For 7 crystals of space group Cm I computed the band gap and formation energy using PBE as implemented in Quantum ESPRESSO. The values are collected below. The mean atomic mass is determined by the formula and is not a computed result.

```
crystal,band gap (eV),formation energy (eV/atom),mean atomic mass (u)
In3NiSn,0.000,0.058,104.37
AlIn5As6,0.000,-0.272,87.55
La3LuO6,3.914,-3.412,68.77
HfGeSn2N4,1.332,-0.314,68.07
CdSn5O6,0.506,-1.192,66.83
Al3GaAs3P,1.390,-0.481,50.80
AlGa2N3,2.265,-0.773,34.74
```

The 3 crystals that contain tin have a mean band gap of 0.613 eV, the others one of 1.892 eV. On the whole, the band gap is smaller where the formation energy is higher. Al3GaAs3P does not fit this: its formation energy is higher than that of CdSn5O6 (-0.481 eV/atom against -1.192 eV/atom), yet its band gap is larger (1.390 eV against 0.506 eV).